Calculated mean nearest-neighbour distance, degree of spin polarisation near the Fermi level and density of states near the Fermi level of crystals of space group Pmm2 that contain nickel

The following data cover 16 crystals of space group Pmm2 that contain nickel. Their mean nearest-neighbour distance, degree of spin polarisation near the Fermi level and density of states near the Fermi level were calculated with PBEsol, using VASP 6.6.1.

```
crystal	mean nearest-neighbour distance (Å)	degree of spin polarisation (%)	DOS within 0.2 eV of the Fermi level (states/eV per atom)
Fe2CoNi3Pt2	2.49	44	0.7
Fe2CoNi2Pt3	2.58	42	0.7
VMnNi6	2.46	6	0.9
FeNi	2.45	55	0.9
FeCo2Ni4Cu	2.44	65	0.9
HfFeCoNi	2.50	66	0.9
FeCo2Ni4Ag	2.46	67	1.0
MnFe2Ni2Pt3	2.57	43	1.0
CrFeCoNi	2.41	4	1.0
MnFe2Ni4Pt	2.49	33	1.0
FeCo2Ni4Au	2.47	68	1.0
Fe2Ni4PtIr	2.49	22	1.0
MnFeNi6	2.45	39	1.0
CoNiPd2	2.50	73	1.1
CoNiRu2	2.51	9	1.2
CoNi2Pd	2.48	78	1.4
```

The highest degree of spin polarisation near the Fermi level in the table belongs to CoNi2Pd, at 78 %, and the lowest to CrFeCoNi, at 4 %. Within this set of crystals, the degree of spin polarisation near the Fermi level cannot be read off from the density of states near the Fermi level. In the series FeCo2Ni4Cu 65 %, FeCo2Ni4Ag 67 %, FeCo2Ni4Au 68 %, the degree of spin polarisation near the Fermi level rises at each step down the group. The calculations do not indicate whether all the crystals can be prepared, and some have so far existed only on paper.